## Computed band gap and effective electron mass for crystals of space group Pmm2 that contain oxygen

Using CP2K 2026.2 at the PBEsol level, I obtained the band gap and effective electron mass for 9 crystals of space group Pmm2 that contain oxygen, as tabulated below. For the crystal structures, I relied on a prior relaxation performed with r2SCAN. The mean atomic mass in the table is not a result of the calculations but follows directly from each formula. Band gaps calculated with PBEsol are usually smaller than measured ones.

```
crystal     band gap (eV)  mean atomic mass (u)  electron mass (mₑ)
BaHf2PbO6            3.59                    80                0.86
BaZr2PbO6            3.26                    62                0.64
BaHf2SnO6            3.13                    71                0.87
LiHf2AlO6            2.15                    49                0.49
LiZr2AlO6            2.11                    31                0.54
ZrSn2Pb3O9           1.52                    73                0.37
ZrPbBi2O6            0.87                    81                0.60
HfPbBi2O6            0.81                    90                0.60
BaSn2PbO6            0.80                    68                0.22
```

I observe a tendency for the band gap to increase along with the effective electron mass, with some exceptions. An exception is found for ZrPbBi2O6 and LiHf2AlO6: the effective electron mass of ZrPbBi2O6 is larger (0.60 mₑ against 0.49 mₑ), yet its band gap is smaller (0.87 eV against 2.15 eV). The 4 crystals that contain hafnium have a mean effective electron mass of 0.70 mₑ, against 0.47 mₑ for the rest. Of all entries, BaHf2SnO6 has the largest effective electron mass (0.87 mₑ) and BaSn2PbO6 the smallest (0.22 mₑ).